Each row of the table below is one of 18 point defects in crystals that contain mercury. The columns give the change in volume per atom and distance to the site's neighbours, which we calculated with PBEsol in VASP.

```
crystal      crystal structure                                                               defect  change in volume (%)  mean distance to neighbours (Å)
Hg2TeS                    P3m1                                           Ga-doped, cell of 36 atoms                -0.534                             2.54
HgTe               zinc blende                                           Zr-doped, cell of 32 atoms                 0.883                             2.78
HgZnTe2                 P6_3mc                                                              6.25% P                -2.811                             2.38
CdHg3Se4                 P-42m  Ga-doped, −0.5% biaxial strain in the (001) plane, cell of 32 atoms                -0.402                             2.46
Hg4SeS3                  P-43m                                            P-doped, cell of 32 atoms                -0.360                             2.45
MgHgSe2                   P3m1                                                               25% Sb                 4.842                             2.82
HgS                     P6_3mc                                                             5.56% Ga                -0.613                             2.33
Zn2BeHg3S6                  Cm                                                              16.7% I                 8.876                             2.95
Zn5HgSe6                    Pm                                                             16.7% Cl                 9.080                             2.84
Sr3Ca3Hg4                 Amm2                                                             12.5% Al                 0.026                             3.30
Hg4TeS3                  P-4m2                                                             6.25% Bi                 2.285                             2.72
MgCdHgTe3                 P3m1                                           Al-doped, cell of 36 atoms                -0.138                             2.65
ZnCd2Hg2Te5                R3m                                                               20% Sb                -0.997                             2.69
HgCdTe2                   P3m1                                           Al-doped, cell of 36 atoms                -0.324                             2.66
Cd2HgTe2Se                P3m1                                           Zn-doped, cell of 24 atoms                -1.719                             2.60
CuHg3S4                   Pmm2                                                             16.7% Ga                -2.218                             2.32
Hg5TeS4                  I-4m2                                                               25% As                 1.338                             2.60
KHgSb                 P6_3/mmc                                                             12.5% Se                -1.419                             2.80
```

The distance to the site's neighbours was largest for Sr3Ca3Hg4 with 12.5% Al at 3.30 Å and smallest for CuHg3S4 with 16.7% Ga at 2.32 Å. The distance to the site's neighbours and the change in volume per atom tended to move together. Crystals whose distance to the site's neighbours was larger mostly had a change in volume per atom that was larger. The trend breaks for KHgSb with 12.5% Se and Hg5TeS4 with 25% As. Although the distance to the site's neighbours of KHgSb with 12.5% Se is larger (2.80 Å, compared with 2.60 Å for Hg5TeS4 with 25% As), the change in volume per atom of KHgSb with 12.5% Se is smaller (-1.419 %, compared with 1.338 %). The distance to the site's neighbours alone did not fix the change in volume per atom. For example, MgHgSe2 with 25% Sb (2.82 Å) and KHgSb with 12.5% Se (2.80 Å) were very close in distance to the site's neighbours, but their change in volume per atom values, 4.842 % and -1.419 %, were clearly apart.